The table below lists the outward shift of the neighbours and maximum shift of a host atom of 8 point defects in crystals that contain selenium, calculated with PET-OMAD-S in UPET.

\begin{tabular}{lrrrr}
\hline
crystal & crystal structure & defect & mean outward shift of neighbours (Å) & max. shift of a host atom (Å) \\
\hline
Zn6Se5S & P3m1 & Se vacancy (site 2 of 5), cell of 35 atoms & -0.43 & 0.71 \\
ZnCd3SeS3 & P3m1 & S vacancy (site 2 of 3), cell of 31 atoms & -0.25 & 0.69 \\
HfTeSe & – & Te-on-Se antisite, sheet, cell of 48 atoms & 0.03 & 0.04 \\
PdSe2 & Pa-3 & Pd vacancy, cell of 23 atoms & 0.03 & 0.08 \\
Bi7AsSe4 & P3m1 & Se vacancy (site 1 of 4), cell of 35 atoms & 0.04 & 0.13 \\
Hg2SeS & P-4m2 & Se-on-S antisite, cell of 32 atoms & 0.09 & 0.09 \\
SnPbSeS & R3m & Sn vacancy, cell of 27 atoms & 0.11 & 0.18 \\
Hg3Te2Se & P3m1 & Hg-on-Te antisite (site 2 of 2), cell of 24 atoms & 0.16 & 0.21 \\
\hline
\end{tabular}

The largest outward shift of the neighbours in the table belongs to the Hg-on-Te antisite in Hg3Te2Se (0.16 Å), and the smallest to the Se vacancy in Zn6Se5S (-0.43 Å). The maximum shift of a host atom and the outward shift of the neighbours vary largely independently of each other in these data. The 4 crystals that contain sulfur have a mean outward shift of the neighbours of -0.12 Å, against 0.07 Å for the others.